### Distance to the site's neighbours, maximum gap near the Fermi level and change in volume per atom for point defects in crystals that contain germanium

Covered here: 11 point defects in crystals that contain germanium, each with its distance to the site's neighbours, maximum gap near the Fermi level and change in volume per atom as calculated by r2SCAN in the unnamed plane-wave code.

| crystal | crystal structure | defect | mean distance to neighbours (Å) | max. gap near the Fermi level (eV) | change in volume (%) |
|---|---|---|---|---|---|
| ZnGeN2 | Pna2_1 | B-doped, cell of 32 atoms | 1.624 | 2.460 | -3.587 |
| MgCu2GeTe4 | I-42m | 5% As | 2.425 | 0.342 | -1.379 |
| MgGeP2 | I-42d | Si-doped, cell of 40 atoms | 2.257 | 1.724 | -0.558 |
| Mg2SiGeN4 | P2_1 | Al-doped, cell of 32 atoms | 1.919 | 3.646 | 0.266 |
| Si2Ge | Cm | 25% Ga | 2.408 | 0.465 | 0.300 |
| Ag2GeS3 | Cmc2_1 | Se-doped, cell of 48 atoms | 2.302 | 0.906 | 0.512 |
| Si7Ge | Cm | 2.38% Al | 2.432 | 0.684 | 0.556 |
| Ge | P4_32_12 | Sn-doped, cell of 48 atoms | 2.626 | 0.637 | 0.928 |
| MgGeO3 | R-3 | Ga-doped, cell of 40 atoms | 2.087 | 4.168 | 1.464 |
| Sc2Ge2O7 | C2/m | S-doped, cell of 33 atoms | 2.107 | 4.214 | 1.773 |
| GeSnO4 | Cmmm | Bi-doped, cell of 24 atoms | 2.168 | 0.812 | 6.837 |

Sorting by distance to the site's neighbours shows a tendency: the larger the distance to the site's neighbours, the smaller the maximum gap near the Fermi level, with some departures. Consider S-doped Sc2Ge2O7 and B-doped ZnGeN2. Although the distance to the site's neighbours of S-doped Sc2Ge2O7 is larger (2.107 Å against 1.624 Å), its maximum gap near the Fermi level is larger: 4.214 eV against 2.460 eV. The comparison of Si7Ge with 2.38% Al with Si2Ge with 25% Ga runs against the tendency too: distance to the site's neighbours is 2.432 Å for Si7Ge with 2.38% Al and 2.408 Å for Si2Ge with 25% Ga, so Si7Ge with 2.38% Al has the larger distance to the site's neighbours, but maximum gap near the Fermi level is 0.684 eV for Si7Ge with 2.38% Al and 0.465 eV for Si2Ge with 25% Ga, which makes it larger for Si7Ge with 2.38% Al. Averaged over the 3 crystals that contain oxygen, the maximum gap near the Fermi level is 3.065 eV. For the rest, it is 1.358 eV.